**Overview of volume per atom, density and maximum zone-centre phonon frequency without LO shift in crystals of the CsCl type**

The volume per atom, density and maximum zone-centre phonon frequency without LO shift shown here for 7 crystals of the CsCl type come from MACE-MPA-0 calculations run in MACE. Unlike the other columns, the mean atomic mass comes directly from the formula.

<table>
<tr><th>crystal</th><th>volume per atom (Å³)</th><th>mean atomic mass (u)</th><th>density (g/cm³)</th><th>max. phonon at Γ, no LO shift (cm⁻¹)</th></tr>
<tr><td>LiAu</td><td>15.385</td><td>101.95</td><td>11.004</td><td>307.22</td></tr>
<tr><td>ZnAu</td><td>16.157</td><td>131.18</td><td>13.482</td><td>124.60</td></tr>
<tr><td>SrIn</td><td>34.203</td><td>101.22</td><td>4.914</td><td>104.91</td></tr>
<tr><td>YCd</td><td>26.430</td><td>100.66</td><td>6.324</td><td>115.38</td></tr>
<tr><td>TmCd</td><td>25.329</td><td>140.67</td><td>9.223</td><td>101.14</td></tr>
<tr><td>YMg</td><td>27.588</td><td>56.61</td><td>3.407</td><td>208.74</td></tr>
<tr><td>InRh</td><td>16.974</td><td>108.86</td><td>10.649</td><td>160.18</td></tr>
</table>

- The table shows a tendency for a larger volume per atom to go along with a lower density.
- Not every pair follows this. For ZnAu, the volume per atom is larger than for LiAu (16.157 Å³ against 15.385 Å³), but the density is higher (13.482 g/cm³ against 11.004 g/cm³).
- Comparing ZnAu and LiAu, the larger volume per atom of ZnAu would lower its density, but its atoms are heavier on average (131.18 u against 101.95 u). As density is the mean atomic mass over the volume per atom, this makes ZnAu the denser of the two.
- Volume per atom ranges from 15.385 Å³ for LiAu to 34.203 Å³ for SrIn.